Listed here are 9 crystals of two elements with their longitudinal speed of sound and elastic constant C11, calculated with PET-MAD-S 1.6 in UPET 0.3.1.

| crystal | longitudinal speed of sound (km/s) | C11 (GPa) |
|---|---|---|
| CdTe (wurtzite) | 3.14 | 57.20 |
| ZrNi (CsCl type) | 4.36 | 156.49 |
| Nb3W5 (Im-3m) | 4.44 | 293.71 |
| BiO2 (fluorite) | 4.59 | 258.10 |
| AlRh (CsCl type) | 6.24 | 305.29 |
| RuS2 (Pa-3) | 7.22 | 374.51 |
| ScN (zinc blende) | 7.64 | 167.37 |
| KB6 (Pm-3m) | 10.02 | 276.74 |
| VN (WC type) | 10.11 | 623.91 |

- In general, a higher elastic constant C11 goes with a higher longitudinal speed of sound, with some exceptions.
- Compare Nb3W5 and ScN. The elastic constant C11 is 293.71 GPa for Nb3W5 and 167.37 GPa for ScN. The longitudinal speed of sound of Nb3W5, 4.44 km/s, is nevertheless lower than that of ScN, 7.64 km/s.
- A second deviation occurs for AlRh and KB6. Although the elastic constant C11 of AlRh is higher (305.29 GPa against 276.74 GPa), its longitudinal speed of sound is lower (6.24 km/s against 10.02 km/s).
- The elastic constant C11 ranges from 57.20 GPa for CdTe to 623.91 GPa for VN.